Computed minimum optical phonon frequency and density across crystals of three elements

Below are the minimum optical phonon frequency and density for 8 crystals of three elements, calculated with PBEsol as implemented in GPAW.

| crystal | min. optical phonon at Γ (cm⁻¹) | density (g/cm³) |
|---|---|---|
| BaIn2Si2 (P4mm) | 53.0 | 4.58 |
| SrZn2P2 (P-3m1) | 82.6 | 4.67 |
| SrCuP (P6_3/mmc) | 97.6 | 4.98 |
| In2SbP (R3m) | 39.2 | 5.36 |
| ZnCd3Se4 (Pm) | 32.9 | 5.63 |
| YTlS2 (R-3m) | 49.9 | 5.95 |
| Lu2YF9 (P-3m1) | 32.1 | 6.05 |
| Al2CoNi (P4/mmm) | 187.0 | 6.15 |

The density spans from 4.58 g/cm³ for BaIn2Si2 up to 6.15 g/cm³ for Al2CoNi. In this table the minimum optical phonon frequency and the density show no clear relation to each other. The mean density is 5.00 g/cm³ over the 3 crystals that contain phosphorus and 5.67 g/cm³ over the others.